### Crystals of space group P-3m1 that contain carbon: calculated lattice parameter c and basal-plane thermal expansion coefficient at 300 K

For 15 crystals of space group P-3m1 that contain carbon, lattice parameter c and basal-plane thermal expansion coefficient at 300 K were computed using PBEsol in VASP, and the results are collected below.

| crystal | c (Å) | basal-plane thermal expansion coefficient at 300 K (×10⁻⁶/K) |
|---|---|---|
| HfMoC2 | 5.50 | 3.96 |
| HfTaC2 | 5.59 | 4.98 |
| Hf2TaC3 | 7.88 | 5.35 |
| ZrHf2C3 | 8.01 | 5.36 |
| Hf2TiC3 | 7.79 | 5.71 |
| WMoC2 | 5.70 | 5.86 |
| Ti2TaC2N | 7.47 | 5.89 |
| VMoC2 | 5.45 | 8.03 |
| TaMoC2 | 5.68 | 8.11 |
| Rb2PtC2 | 5.19 | 34.54 |
| Cs2PtC2 | 5.20 | 34.67 |
| K2PtC2 | 5.18 | 34.71 |
| Cs2PdC2 | 5.24 | 36.02 |
| K2PdC2 | 5.23 | 36.18 |
| Rb2PdC2 | 5.23 | 36.37 |

- At 36.37 ×10⁻⁶/K, the basal-plane thermal expansion coefficient at 300 K of Rb2PdC2 is the largest in the set, while HfMoC2 sits at the bottom with 3.96 ×10⁻⁶/K.
- A larger basal-plane thermal expansion coefficient at 300 K tends to come with a smaller lattice parameter c in this set.
- Compare Hf2TiC3 with HfMoC2. The basal-plane thermal expansion coefficient at 300 K of Hf2TiC3 is 5.71 ×10⁻⁶/K, that of HfMoC2 3.96 ×10⁻⁶/K, and yet the lattice parameter c of Hf2TiC3 (7.79 Å) is larger than that of HfMoC2 (5.50 Å).
- Down one group of the periodic table the basal-plane thermal expansion coefficient at 300 K changes direction along the way: K2PtC2 34.71 ×10⁻⁶/K, Rb2PtC2 34.54 ×10⁻⁶/K, Cs2PtC2 34.67 ×10⁻⁶/K.